# Defect formation energy and maximum gap near the Fermi level computed for point defects in crystals that contain hafnium

Listed below are the defect formation energy and maximum gap near the Fermi level of 11 point defects in crystals that contain hafnium. All values were calculated with PBEsol using GPAW 26.7.0.

| crystal | crystal structure | defect | defect formation energy (eV) | max. gap near the Fermi level (eV) |
|---|---|---|---|---|
| HfO2 | P2_1/c | O vacancy (4-fold site), cell of 23 atoms | 1.035 | 2.2 |
| HfTiAl4O10 | Amm2 | O vacancy (next to 3 Al and 1 Ti), cell of 47 atoms | 6.372 | 2.5 |
| HfTi3O8 | Cmmm | O vacancy (site 3 of 3), cell of 23 atoms | 4.824 | 2.5 |
| ZrHfO4 | I4_1/a | Zr-on-Hf antisite, cell of 24 atoms | -0.026 | 4.2 |
| ZrHfSe4 | – | Zr-on-Hf antisite, sheet, cell of 36 atoms | -0.060 | 0.3 |
| ZrHfGe2O8 | I-4 | H interstitial, cell of 25 atoms | 2.386 | 3.6 |
| ZrHfS4 | – | Hf-on-Zr antisite, sheet, cell of 36 atoms | -0.021 | 1.0 |
| HfTeS | – | Hf vacancy, sheet, cell of 35 atoms | 4.713 | 0.2 |
| Hf3SnO8 | Immm | O vacancy (site 1 of 3), cell of 23 atoms | 4.569 | 1.9 |
| HfTiO4 | P2_1 | Hf vacancy, cell of 23 atoms | 16.327 | 2.1 |
| HfSnO4 | Cmmm | Hf vacancy, cell of 23 atoms | 17.379 | 2.5 |

The Zr-on-Hf antisite in ZrHfO4 has the largest maximum gap near the Fermi level of the table, 4.2 eV, and the Hf vacancy in HfTeS the smallest, 0.2 eV. No clear relation between the maximum gap near the Fermi level and the defect formation energy is seen in this table.